Here are 16 films with (11-20) faces, each with its mean nearest-neighbour distance, surface energy and band gap as calculated using PBEsol in GPAW.

| crystal | crystal structure | film | mean nearest-neighbour distance (Å) | surface energy (J/m²) | band gap (eV) |
|---|---|---|---|---|---|
| TaNbC2(11-20) | P-6m2 | 3.7 Å | 2.0844 | 2.380 | 0.000 |
| Ti(11-20) | P6/mmm | 6.8 Å | 2.6277 | 2.303 | 0.000 |
| Zr(11-20) | hcp | 9.6 Å | 3.0149 | 1.840 | 0.000 |
| ZnSiCS(11-20) | R3m | 4.9 Å | 1.9482 | 1.289 | 0.000 |
| PtTe2(11-20) | CdI2 type | 10.1 Å | 2.6016 | 0.865 | 0.000 |
| GaBSbAs(11-20) | R3m | 5.8 Å | 2.1969 | 0.850 | 0.000 |
| AuSn(11-20) | NiAs type | 8.7 Å | 2.8009 | 0.776 | 0.000 |
| CrCuSe2(11-20) | R3m | 5.5 Å | 2.3689 | 0.601 | 0.000 |
| In2AsP(11-20) | P3m1 | 8.4 Å | 2.5402 | 0.531 | 1.287 |
| NaCrSe2(11-20) | R-3m | 3.7 Å | 2.5192 | 0.524 | 0.000 |
| AgInTe2(11-20) | R-3m | 6.3 Å | 2.8532 | 0.516 | 0.000 |
| In3SbAsP(11-20) | P3m1 | 4.3 Å | 2.5721 | 0.422 | 1.426 |
| CaMgTe2(11-20) | P3m1 | 7.1 Å | 2.8080 | 0.326 | 2.444 |
| GeSnTe2(11-20) | C2/m | 4.3 Å | 2.8027 | 0.269 | 0.457 |
| CdTe(11-20) | wurtzite | 6.9 Å | 2.7538 | 0.261 | 1.856 |
| CuCl(11-20) | wurtzite | 5.6 Å | 2.2329 | 0.000 | 2.091 |

Of all the crystals here, Zr(11-20) has the largest mean nearest-neighbour distance, at 3.0149 Å, and ZnSiCS(11-20) the smallest mean nearest-neighbour distance, at 1.9482 Å. The mean nearest-neighbour distance and the surface energy show no clear relation to each other here. Ti(11-20) and PtTe2(11-20) have almost the same mean nearest-neighbour distance, 2.6277 Å and 2.6016 Å, yet their surface energy differs clearly: 2.303 J/m² against 0.865 J/m².